### Computed elastic constant C33 and shear modulus for a set of crystals of four elements

The table below lists the elastic constant C33 and shear modulus of 8 crystals of four elements. All values were calculated with SevenNet-0+D3(BJ) in SevenNet 0.13.0.

| crystal | C33 (GPa) | shear modulus (GPa) |
|---|---|---|
| AlGaWO6 (P-42_1m) | 381.32 | 95 |
| Mg2HfGeO6 (R3) | 216.91 | 76 |
| Y2AlGaO6 (R3) | 166.16 | 79 |
| ZnAlAsSe (R3m) | 116.51 | 26 |
| AlGaSbAs (P3m1) | 95.78 | 20 |
| ScSb3Te3Se3 (R3m) | 62.59 | 11 |
| LaZnSbO (P4/nmm) | 53.12 | 23 |
| NbSbN2Cl2 (R3m) | 49.04 | 9 |

It can be seen that elastic constant C33 and shear modulus mostly rise together: the crystals with a higher elastic constant C33 usually have a higher shear modulus. An exception to this tendency is formed by Mg2HfGeO6 and Y2AlGaO6. The elastic constant C33 of Mg2HfGeO6 is higher (216.91 GPa against 166.16 GPa), yet its shear modulus (76 GPa) is lower than that of Y2AlGaO6 (79 GPa). Of all crystals in the table, AlGaWO6 has the highest elastic constant C33, 381.32 GPa, while NbSbN2Cl2 has the lowest elastic constant C33, 49.04 GPa. When the mean elastic constant C33 is taken separately, 65.13 GPa is obtained for the 4 crystals that contain antimony and 220.22 GPa for the others.